For 11 crystals that contain hafnium, the formation energy and density of states near the Fermi level given below were calculated with r2SCAN using VASP. The mean atomic mass was obtained from the chemical formula rather than from the calculations.

```
crystal    structure  formation energy (eV/atom)  mean atomic mass (u)  DOS within 0.2 eV of the Fermi level (states/eV per atom)
Sr2HfCrO6      Fm-3m                     -3.1918                 50.17                                                        0.4
HfTi2CN2        Immm                     -1.7004                 52.37                                                        0.3
HfTiVN3         P3m1                     -1.6881                 53.22                                                        0.5
ZrHfTiN3        Imm2                     -1.9591                 59.93                                                        0.4
HfTiCN          P4mm                     -1.5507                 63.09                                                        0.2
Zr3HfN4         Cmmm                     -1.9954                 63.52                                                        0.3
ZrHfC2          Pmmn                     -1.1232                 73.43                                                        0.1
Hf2NbC2N        P3m1                     -1.2515                 81.32                                                        0.2
HfW2MoSi5         Cm                     -0.2139                 86.95                                                        0.0
Hf2SiC          Imm2                     -0.3376                 99.27                                                        0.7
Hf2Cu         I4/mmm                     -0.1575                140.18                                                        0.5
```

Knowing the formation energy of a crystal in this table says little about its density of states near the Fermi level.

Some of the crystals here exist only on paper. Calculations of this type do not decide whether they can be made.